# Crystals of space group P-3m1: formation energy, density, mean nearest-neighbour distance and net spin moment per atom

For 8 crystals of space group P-3m1, formation energy, density, mean nearest-neighbour distance and net spin moment per atom were computed at the rVV10 level using the unnamed code and are summarized in the table.

| crystal | formation energy (eV/atom) | density (g/cm³) | mean nearest-neighbour distance (Å) | net moment per atom (μB) |
|---|---|---|---|---|
| Ga2Fe2O5 | -1.4991 | 5.35 | 1.9679 | 0.91 |
| Ga2Fe2S5 | -0.5173 | 3.93 | 2.3527 | 0.80 |
| CrSe2 | -0.4174 | 5.57 | 2.5138 | 0.74 |
| Ga2Fe2Se5 | -0.2526 | 5.32 | 2.4968 | 0.71 |
| Cr2Pb2Te5 | -0.1458 | 7.16 | 2.9465 | 0.69 |
| Ga2Fe2Te5 | 0.0008 | 5.93 | 2.7124 | 0.60 |
| CrGa2S4 | -0.7248 | 3.64 | 2.3494 | 0.48 |
| ZrMo2Sn2S10 | -0.7431 | 4.35 | 2.5434 | 0.02 |

The formation energy ranges from -1.4991 eV/atom for Ga2Fe2O5 to 0.0008 eV/atom for Ga2Fe2Te5. Crystals with a larger mean nearest-neighbour distance tend to have a higher formation energy. For ZrMo2Sn2S10 and Ga2Fe2S5 the trend does not hold: ZrMo2Sn2S10 has the larger mean nearest-neighbour distance (2.5434 Å, 2.3527 Å for Ga2Fe2S5), and its formation energy of -0.7431 eV/atom is lower than the -0.5173 eV/atom of Ga2Fe2S5. Moving down the group, the formation energy grows without interruption (Ga2Fe2O5 -1.4991 eV/atom, Ga2Fe2S5 -0.5173 eV/atom, Ga2Fe2Se5 -0.2526 eV/atom, Ga2Fe2Te5 0.0008 eV/atom).